For this part of the work we calculated the band gaps of 10 crystals of space group P2_1/c, using PBE as implemented in GPAW, and the results are collected in the table below. Before these calculations, the crystal structures had been relaxed with PBEsol. The mean atomic mass in the table is not a result of the calculations but follows directly from the formula.

| crystal | band gap (eV) | mean atomic mass (u) |
|---|---|---|
| PtI2 | 1.00 | 149.6 |
| SiP2O7 | 5.33 | 20.2 |
| CoAuTe4 | 0.00 | 127.7 |
| CsHSO4 | 5.79 | 32.9 |
| SnSiO4 | 2.16 | 35.1 |
| KHSO4 | 5.75 | 19.5 |
| RbHSO4 | 5.75 | 26.1 |
| WMoO6 | 0.33 | 47.0 |
| TiSiO4 | 1.55 | 23.3 |
| MgInPO5 | 2.88 | 31.3 |

As the band gap becomes larger, the mean atomic mass generally becomes lower, though a few crystals may depart from this pattern. This tendency does not hold everywhere. CsHSO4 has a larger band gap than SiP2O7 (5.79 eV against 5.33 eV), yet its mean atomic mass of 32.9 u is higher than the 20.2 u of SiP2O7. Another pair that departs from the tendency is MgInPO5 and TiSiO4. Although the band gap of MgInPO5 is larger, at 2.88 eV compared with 1.55 eV, its mean atomic mass is higher, with 31.3 u against 23.3 u for TiSiO4. For the rest of the table the mean band gap is 1.89 eV, whereas for the 3 crystals that contain sulfur it is 5.76 eV. The largest band gap in the table belongs to CsHSO4 (5.79 eV), and the smallest to CoAuTe4 (0.00 eV).